Here we compare 8 crystals of space group P3m1 by their mean nearest-neighbour distance, band gap and formation energy. The values are not measured but calculated, with HSE06 in the unnamed code. The mean atomic mass follows from the formula of each crystal and is not among the calculated results.

```
crystal	mean nearest-neighbour distance (Å)	mean atomic mass (u)	band gap (eV)	formation energy (eV/atom)
MgTiN2	2.016	25.05	2.6	-1.297
MgZrN2	2.082	35.89	3.3	-1.389
TiNb2SiC4	1.987	38.73	0.0	-0.064
ZnS	2.349	48.72	3.3	-0.974
MgHfN2	2.074	57.70	3.5	-1.428
AlGa3As3N	2.265	59.37	0.0	-0.247
ZrHf2SiC4	2.052	65.54	1.8	-0.239
AlIn5As3N3	2.291	72.32	0.0	0.030
```

Along MgTiN2 2.6 eV, MgZrN2 3.3 eV, MgHfN2 3.5 eV, where one element moves down its group while the rest stay the same, the band gap increases step by step. As a rule, though not always, the crystals whose band gap is larger are those whose formation energy is lower. The tendency has exceptions. One is ZnS, which has a larger band gap than MgTiN2 (3.3 eV against 2.6 eV) but a formation energy of −0.974 eV/atom, higher than the −1.297 eV/atom of MgTiN2. The mean band gap is 3.1 eV for the 3 crystals that contain magnesium and 1.0 eV for the rest of the table.